Calculated volume per atom and effective hole mass of crystals that contain tin

The table lists the volume per atom and effective hole mass of 9 crystals that contain tin, calculated with PBE in SIESTA. Unlike the other columns, the mean atomic mass is taken from the formula, not from the calculations.

```
crystal            volume per atom (Å³)  hole mass (mₑ)  mean atomic mass (u)
SiSn (R3m)                       28.348             0.1                 73.40
GeSnN2 (R3m)                     17.768             1.0                 54.84
MgTa2SnO8 (Amm2)                 14.115             1.5                 52.74
Zr2SnN4 (Imma)                   13.988             0.6                 51.03
SiGeSn2S8 (C2)                   26.744             0.9                 49.55
BaTi2SnO6 (Fm-3m)                12.662             0.8                 44.78
Zn4SiGe2SnN8 (P1)                12.073             0.5                 41.60
Na2MoSnO6 (R-3)                  12.251             3.5                 35.66
Si2GeSnO8 (Cmmm)                  9.725             1.4                 31.29
```

A higher mean atomic mass is, for the most part, accompanied by a larger volume per atom. MgTa2SnO8 and SiGeSn2S8 depart from this pattern. The mean atomic mass is higher for MgTa2SnO8 (52.74 u) than for SiGeSn2S8 (49.55 u), yet the volume per atom of MgTa2SnO8, at 14.115 Å³, is smaller than the 26.744 Å³ found for SiGeSn2S8. Taking the 4 crystals that contain oxygen as a group, their mean volume per atom is 12.188 Å³, against 19.784 Å³ for all others. The volume per atom ranges from 9.725 Å³ for Si2GeSnO8 to 28.348 Å³ for SiSn.